Collected below are the lattice parameter a and density of states near the Fermi level of 10 crystals with the cubic Laves structure, obtained from r2SCAN+rVV10 calculations carried out with VASP 6.6.1.

| crystal | a (Å) | DOS within 0.2 eV of the Fermi level (states/eV per atom) |
|---|---|---|
| CaRh2 | 7.49 | 1.014 |
| ZrV2 | 7.32 | 2.016 |
| ScNi2 | 6.83 | 0.671 |
| ZrCo2 | 6.82 | 1.205 |
| CaIr2 | 7.52 | 0.895 |
| CaPd2 | 7.65 | 0.511 |
| SrPd2 | 7.83 | 0.381 |
| CaPt2 | 7.64 | 0.666 |
| ZrMo2 | 7.58 | 0.515 |
| ZrCr2 | 7.08 | 0.612 |

Where the density of states near the Fermi level is higher, the lattice parameter a is usually smaller. The tendency is not without exceptions. Thus CaIr2 has a higher density of states near the Fermi level than ZrCr2 (0.895 states/eV per atom against 0.612 states/eV per atom), yet its lattice parameter a is larger: 7.52 Å compared with 7.08 Å. In the case of CaRh2 and ScNi2, the trend fails as well. With 1.014 states/eV per atom, the density of states near the Fermi level of CaRh2 is higher than that of ScNi2 (0.671 states/eV per atom), whereas the lattice parameter a of CaRh2, at 7.49 Å, is larger than the 6.83 Å of ScNi2. A mean lattice parameter a of 7.58 Å holds for the 4 crystals that contain calcium, and one of 7.24 Å for all other entries. Within this set, SrPd2 shows the largest lattice parameter a and ZrCo2 the smallest.